I calculated formation energy, density and volume per atom for 20 crystals that contain palladium with MACE-MPA-0, using MACE. The results are collected in the table below.

| crystal | structure | formation energy (eV/atom) | density (g/cm³) | volume per atom (Å³) |
|---|---|---|---|---|
| Y3Al3NiPd2 | P-6 | −0.78 | 5.77 | 19.81 |
| NiPdRh4S8 | F-43m | −0.44 | 5.79 | 17.07 |
| ZnPdO2 | R-3m | −0.84 | 6.94 | 12.19 |
| CoPdSi2 | P2_1/m | −0.55 | 7.00 | 13.14 |
| CoPd3Si4 | Pm | −0.54 | 7.30 | 13.95 |
| Ti3NiPd2Ge3 | Amm2 | −0.67 | 7.70 | 15.17 |
| PdSn4 | Ccce | −0.24 | 7.84 | 24.62 |
| TiPd | Pmma | −0.55 | 8.22 | 15.59 |
| Ni3Pd3Si2Ge | P-6 | −0.57 | 8.83 | 13.04 |
| Ni3Pd | R-3m | 0.07 | 9.60 | 12.22 |
| Fe9Pd2Pt | P4/mmm | 0.02 | 9.67 | 13.03 |
| PdPtSi2 | P2_1/m | −0.63 | 9.91 | 14.98 |
| PdRuGe | P4/nmm | −0.17 | 10.10 | 15.36 |
| CuPd2Sn | Pmm2 | −0.35 | 10.31 | 15.91 |
| Ag3Pd | P-6m2 | −0.03 | 10.34 | 17.26 |
| NiAuPdSn | P3m1 | −0.06 | 10.53 | 18.96 |
| ZrTaZnPd | P4mm | −0.19 | 10.62 | 17.35 |
| Fe2PdPt | P4/mmm | −0.14 | 12.20 | 14.07 |
| Ni2PdPt | C2/m | 0.00 | 12.89 | 13.49 |
| AgAuPdBi | R-3m | −0.07 | 12.89 | 19.98 |

Comparing the volume per atom with the density, I find no consistent pattern. The relation used throughout is: density = 1.6605 × (mean atomic mass in u) / (volume per atom in Å³), giving g/cm³. A pair with similar volume per atom but distinct density is CoPd3Si4 (13.95 Å³, 7.30 g/cm³) and Fe2PdPt (14.07 Å³, 12.20 g/cm³).